### Table of change in volume per atom and density of states near the Fermi level for point defects in crystals that contain indium

PBEsol calculations in VASP 6.6.1 give the change in volume per atom and density of states near the Fermi level of the 9 point defects in crystals that contain indium listed here.

```json
[
  {"crystal": "RbIn6Ag4", "crystal structure": "P-6m2", "defect": "8.33% Hg", "change in volume (%)": 1.101, "DOS within 0.4 eV of the Fermi level (states/eV per atom)": 0.35},
  {"crystal": "In2Pt", "crystal structure": "antifluorite", "defect": "Au-doped, cell of 24 atoms", "change in volume (%)": 0.833, "DOS within 0.4 eV of the Fermi level (states/eV per atom)": 0.40},
  {"crystal": "In5Ni6Cu", "crystal structure": "Pmm2", "defect": "10% Pb", "change in volume (%)": 0.659, "DOS within 0.4 eV of the Fermi level (states/eV per atom)": 0.51},
  {"crystal": "Ti3InC", "crystal structure": "Pm-3m", "defect": "25% Mg", "change in volume (%)": 0.246, "DOS within 0.4 eV of the Fermi level (states/eV per atom)": 0.67},
  {"crystal": "AlInSbAs", "crystal structure": "R3m", "defect": "14.3% Si", "change in volume (%)": -0.427, "DOS within 0.4 eV of the Fermi level (states/eV per atom)": 0.43},
  {"crystal": "In7Pt3", "crystal structure": "Im-3m", "defect": "3.57% Ga", "change in volume (%)": -0.896, "DOS within 0.4 eV of the Fermi level (states/eV per atom)": 0.27},
  {"crystal": "Nb4InC3", "crystal structure": "P6_3/mmc", "defect": "25% Zn", "change in volume (%)": -1.170, "DOS within 0.4 eV of the Fermi level (states/eV per atom)": 0.28},
  {"crystal": "In5Ni2AuPd2", "crystal structure": "Pm", "defect": "20% Mg", "change in volume (%)": -1.241, "DOS within 0.4 eV of the Fermi level (states/eV per atom)": 0.45},
  {"crystal": "Mg2In", "crystal structure": "P-62m", "defect": "5.56% Au", "change in volume (%)": -2.028, "DOS within 0.4 eV of the Fermi level (states/eV per atom)": 0.38}
]
```

In this table, density of states near the Fermi level and change in volume per atom show no clear relation. At 1.101 %, the change in volume per atom of RbIn6Ag4 with 8.33% Hg is the largest in the table. At −2.028 %, that of Mg2In with 5.56% Au is the smallest.